### A look at volume per atom and density in crystals that contain caesium

For 9 crystals that contain caesium, the volume per atom and density listed here come from calculations with PET-MAD-S 1.6, carried out in UPET. The mean atomic mass does not come from the calculations at all but simply from the composition in the formula.

\begin{tabular}{lrrrr}
\hline
crystal & structure & mean atomic mass (u) & volume per atom (Å³) & density (g/cm³) \\
\hline
CsRbPt3S4 & Fmm2 & 103.54 & 26.73 & 6.432 \\
CsCu3S2 & P-3m1 & 64.61 & 26.97 & 3.979 \\
Cs2BrF & R-3m & 91.18 & 36.07 & 4.197 \\
Cs2LaTlCl6 & Fm-3m & 82.18 & 39.09 & 3.491 \\
Cs2ZrF6 & P-3m1 & 52.34 & 19.52 & 4.453 \\
Cs2SnF6 & Fm-3m & 55.39 & 21.29 & 4.321 \\
Cs2SnPbBr2Cl4 & I4/mmm & 89.33 & 37.23 & 3.984 \\
Cs4Hg2Te3S & Pm & 134.77 & 45.97 & 4.868 \\
CsBr & CsCl type & 106.41 & 40.43 & 4.370 \\
\hline
\end{tabular}

As a rule, crystals with a higher mean atomic mass here also have a larger volume per atom, though the pattern is not without exceptions. The trend does not always hold. CsRbPt3S4 has a higher mean atomic mass than Cs2LaTlCl6 (103.54 u against 82.18 u), yet its volume per atom is smaller: 26.73 Å³ compared with 39.09 Å³. Of all the crystals listed, Cs4Hg2Te3S has the largest volume per atom, namely 45.97 Å³, and Cs2ZrF6 the smallest, namely 19.52 Å³. Among the 3 entries that contain fluorine, the mean volume per atom is 25.63 Å³, while for the others it is 36.07 Å³.